# Effective electron mass, elastic constant C13 and elastic constant C44 for a set of crystals of space group R3m

The table lists the effective electron mass, elastic constant C13 and elastic constant C44 of 10 crystals of space group R3m, as calculated with PBEsol in the unnamed code.

| crystal | electron mass (mₑ) | C13 (GPa) | C44 (GPa) |
|---|---|---|---|
| AlGa4N5 | 0.184 | 86.7 | 93 |
| HfGeN2 | 0.535 | 146.3 | 88 |
| Hf2CoCuGe2 | 0.476 | 93.2 | 80 |
| Al2GaIn2N5 | 0.124 | 89.4 | 64 |
| Zr2AuRhSn2 | 0.970 | 88.6 | 58 |
| MgZn4O5 | 0.173 | 93.9 | 35 |
| AlGaIn2Cd2O8 | 0.183 | 124.8 | 24 |
| Mg4ZnCd3Te8 | 0.108 | 26.5 | 12 |
| Pb2ClF3 | 0.810 | 29.8 | 10 |
| Cs4CdAsP | 0.277 | 6.4 | 4 |

In the present data, the elastic constant C44 and the effective electron mass are not related in any evident way. Among the crystals listed, Zr2AuRhSn2 has the largest effective electron mass, at 0.970 mₑ, and Mg4ZnCd3Te8 the smallest, at 0.108 mₑ.